The numbers below are calculated, not measured. They give maximum zone-centre phonon frequency without LO shift, band gap and minimum optical phonon frequency for 9 crystals that contain sulfur, from PBE+D3(BJ) runs in Quantum ESPRESSO. The mean atomic mass is not a result of the runs. It comes from the formula.

| crystal | structure | max. phonon at Γ, no LO shift (cm⁻¹) | band gap (eV) | min. optical phonon at Γ (cm⁻¹) | mean atomic mass (u) |
|---|---|---|---|---|---|
| K2S | antifluorite | 172.71 | 2.5 | 130.57 | 36.8 |
| Na2S | antifluorite | 220.88 | 2.6 | 197.99 | 26.0 |
| SnS2 | Fd-3m | 313.97 | 1.0 | 57.45 | 60.9 |
| Na4SrS2F2 | P4/mmm | 320.26 | 1.8 | -27.98 | 31.3 |
| ZnS | wurtzite | 340.78 | 2.2 | 66.03 | 48.7 |
| CaBiS2F | P4/nmm | 387.48 | 0.8 | 30.77 | 66.4 |
| AlGaSeS | P3m1 | 473.75 | 1.2 | 22.51 | 51.9 |
| AlPS4 | I222 | 582.41 | 2.3 | 76.12 | 31.0 |
| SiS2 | P4_2/nmc | 641.59 | 1.5 | 46.59 | 30.7 |

If you sort by band gap, the mean atomic mass mostly drops as you go. A larger band gap tends to mean a lower mean atomic mass. K2S and SiS2 go against this. K2S has the larger band gap of the two (2.5 eV against 1.5 eV), but its mean atomic mass is higher: 36.8 u against 30.7 u.

If a phonon frequency in the table is negative, read it as imaginary. That tells us the structure is unstable in this form.